### Crystals of space group P-3m1, calculated Poisson's ratio, Debye temperature and bulk modulus

We calculated the Poisson's ratio, Debye temperature and bulk modulus of 20 crystals of space group P-3m1 with PET-MAD-S 1.6, using UPET. The results are collected in the table.

```
crystal      Poisson's ratio  elastic Debye temperature (K)  bulk modulus (GPa)
Lu2ScTl9               0.398                          109.8                  51
Li2Ag3Au3              0.379                          182.3                  84
InAuSn2                0.358                          143.5                  45
AlIn2F9                0.316                          460.1                 108
Be2CdN2                0.306                          596.8                 183
RbLi2Au3               0.306                          148.3                  30
AlIn2Sb3               0.304                          216.7                  54
Pb3Se2S                0.295                          189.4                  50
Ta3WC2                 0.292                          402.1                 265
MgPb2Se3               0.287                          214.8                  53
K3Mg2CdF9              0.280                          447.6                  73
TaNb2C3                0.269                          535.6                 238
Li5AgCl6               0.269                          338.4                  36
Li2LaYCu4P4            0.264                          400.8                  90
GeSn2S3                0.261                          298.0                  56
Ca3LaSn2               0.246                          253.6                  42
Ba2Ag2BiAs             0.237                          204.3                  41
Ba3TiSn2O9             0.226                          547.0                 160
WMoB4                  0.203                          700.0                 262
SrHfBr2                0.185                          226.0                  36
```

Of the crystals in the table, Ta3WC2 had the highest bulk modulus (265 GPa) and RbLi2Au3 the lowest bulk modulus (30 GPa). On the whole, the bulk modulus tended to be higher where the Debye temperature was higher.

Li5AgCl6 and Li2Ag3Au3 went against the tendency. The Debye temperature was higher for Li5AgCl6 (338.4 K) than for Li2Ag3Au3 (182.3 K), while the bulk modulus of Li5AgCl6 (36 GPa) was lower than that of Li2Ag3Au3 (84 GPa). The Debye temperature hardly separated Ta3WC2 (402.1 K) from Li2LaYCu4P4 (400.8 K). The bulk modulus did: 265 GPa for Ta3WC2, 90 GPa for Li2LaYCu4P4.